Density, minimum optical phonon frequency and mean nearest-neighbour distance of crystals of space group I4/mmm: Calculated Values

Calculated with MACE-MPA-0 in MACE, the density, minimum optical phonon frequency and mean nearest-neighbour distance of 10 crystals of space group I4/mmm are collected in the table below. No calculation enters the mean atomic mass, which the formula alone fixes.

| crystal | density (g/cm³) | mean atomic mass (u) | min. optical phonon at Γ (cm⁻¹) | mean nearest-neighbour distance (Å) |
|---|---|---|---|---|
| Ca4ZnO5 | 3.8 | 31 | −167.3 | 2.271 |
| La2Ag2Si3O10 | 6.3 | 43 | 35.7 | 1.931 |
| KMn2As2 | 4.7 | 60 | 87.3 | 2.609 |
| GdC2 | 6.9 | 60 | 225.9 | 1.690 |
| FeNi2Pd | 9.3 | 70 | 160.1 | 2.599 |
| Cu3Pd | 9.5 | 74 | 131.7 | 2.633 |
| InCd2AsO2 | 6.8 | 74 | −71.5 | 2.346 |
| Ba2NiI2Cl4 | 3.8 | 81 | −27.4 | 2.635 |
| Ta2NbC3 | 12.0 | 82 | 113.0 | 2.230 |
| Cs2Rb2Br2O | 3.5 | 88 | 24.9 | 2.984 |

The highest minimum optical phonon frequency in the table belongs to GdC2, at 225.9 cm⁻¹, and the lowest to Ca4ZnO5, at −167.3 cm⁻¹. The minimum optical phonon frequency and the density mostly rise together across the table.

Compare GdC2 with Ta2NbC3: the minimum optical phonon frequency is 225.9 cm⁻¹ against 113.0 cm⁻¹, while the density is 6.9 g/cm³ against 12.0 g/cm³, so GdC2 has the lower density despite the higher minimum optical phonon frequency. For the rest of the table the mean minimum optical phonon frequency is 115.1 cm⁻¹, compared with −44.6 cm⁻¹ for the 4 crystals that contain oxygen. Negative entries among the phonon frequencies correspond to imaginary modes. A structure with an imaginary frequency is not stable in its present form.